## Crystals of space group P-6m2: maximum atomic spin moment, formation energy and degree of spin polarisation near the Fermi level

For 9 crystals of space group P-6m2 we calculated the maximum atomic spin moment, formation energy and degree of spin polarisation near the Fermi level with PBEsol, using VASP 6.6.1, and the results are collected in the following table.

```
crystal     max. spin moment of an atom (μB)  formation energy (eV/atom)  degree of spin polarisation (%)
ZnFeO2                                  3.58                      −1.084                               96
VTl2CS                                  0.88                       0.295                               63
ScCrInC                                 1.43                      −0.293                               37
Co7Ir                                   1.63                       0.061                               32
Mn4AlInC2                               1.91                      −0.122                               14
NiAg9                                   0.23                       0.077                               13
Mn3Fe3Ge2                               1.67                      −0.114                               12
Ti4CrAlN2                               2.12                      −1.062                                6
Mn2FeCoGe2                              2.31                      −0.190                                0
```

VTl2CS has the highest formation energy here, 0.295 eV/atom, while ZnFeO2 has the lowest formation energy, −1.084 eV/atom. Crystals with a larger maximum atomic spin moment mostly have a lower formation energy. Not every pair fits. Mn4AlInC2 has a maximum atomic spin moment of 1.91 μB and ScCrInC one of 1.43 μB, so the maximum atomic spin moment of Mn4AlInC2 is larger, but the formation energy of Mn4AlInC2 is higher: −0.122 eV/atom, compared with −0.293 eV/atom for ScCrInC.